# The Young's modulus and elastic constant C13 of crystals of space group P4/mmm as calculated

Here we gather the calculated Young's modulus and elastic constant C13 of 9 crystals of space group P4/mmm. Every value was obtained with PET-OMat-S using UPET. It should be kept in mind that such calculations say nothing about whether every one of these crystals can be made. Some of them are known only on paper.

\begin{tabular}{lrr}
\hline
crystal & Young's modulus (GPa) & C13 (GPa) \\
\hline
Ru2WMo & 296.8 & 230 \\
Ba2NbAlO6 & 245.9 & 100 \\
Fe2Ni9Pt & 234.8 & 149 \\
FeNi & 219.1 & 141 \\
Sr2MnSnO6 & 217.4 & 70 \\
TiAl2Ag & 142.9 & 80 \\
Al4CoNi2Ag & 138.8 & 131 \\
YCd4PO4 & 86.6 & 48 \\
NaLaPI & 58.7 & 9 \\
\hline
\end{tabular}

Crystals with a higher elastic constant C13 tend to have a higher Young's modulus as well, although this is a tendency rather than a strict rule. FeNi and Ba2NbAlO6 run against this tendency. FeNi has the higher elastic constant C13 (141 GPa against 100 GPa), while its Young's modulus of 219.1 GPa is lower than the 245.9 GPa of Ba2NbAlO6. The Young's modulus ranges from 58.7 GPa for NaLaPI up to 296.8 GPa for Ru2WMo, so these two crystals mark the lowest and the highest Young's modulus in the table.